# Maximum atomic spin moment and maximum gap near the Fermi level calculated for point defects in crystals that contain titanium

The following table contains maximum atomic spin moment and maximum gap near the Fermi level for 8 point defects in crystals that contain titanium. The values were calculated with VASP at the SCAN level. Prior to these calculations, all structures were relaxed using PBE.

\begin{tabular}{lrrrr}
\hline
crystal & crystal structure & defect & max. spin moment of an atom (μB) & max. gap near the Fermi level (eV) \\
\hline
HfTiGe2O8 & I-4m2 & Ga-doped, cell of 24 atoms & 0.12 & 3.138 \\
Mg2TiO4 & Imma & Mg-on-Ti antisite, cell of 28 atoms & 0.31 & 2.749 \\
Ba2ZrTiO6 & Fm-3m & Ba vacancy, cell of 29 atoms & 0.14 & 2.579 \\
Sr2TiO4 & Fmmm & Sr vacancy, −2\% biaxial strain in the (110) plane, cell of 34 atoms & 0.20 & 2.346 \\
BaSr2Ti2SnO9 & P3m1 & Ti vacancy (site 2 of 2), cell of 29 atoms & 0.61 & 1.885 \\
SrTi2PbO6 & Pmm2 & Ti vacancy, cell of 29 atoms & 0.50 & 1.492 \\
TiSi5C6 & P3m1 & Sc-doped, cell of 48 atoms & 0.25 & 1.195 \\
SrTiO3 & Cm & 25\% V, +0.75\% biaxial strain in the (11-20) plane & 0.92 & 0.912 \\
\hline
\end{tabular}

Where the maximum gap near the Fermi level is larger, the maximum atomic spin moment is, as a rule, smaller. An exception is formed by the Mg-on-Ti antisite in Mg2TiO4 and the Sr vacancy in Sr2TiO4: the maximum gap near the Fermi level of the Mg-on-Ti antisite in Mg2TiO4 (2.749 eV) is larger than that of the Sr vacancy in Sr2TiO4 (2.346 eV), yet its maximum atomic spin moment (0.31 μB) is larger than that of the Sr vacancy in Sr2TiO4 (0.20 μB).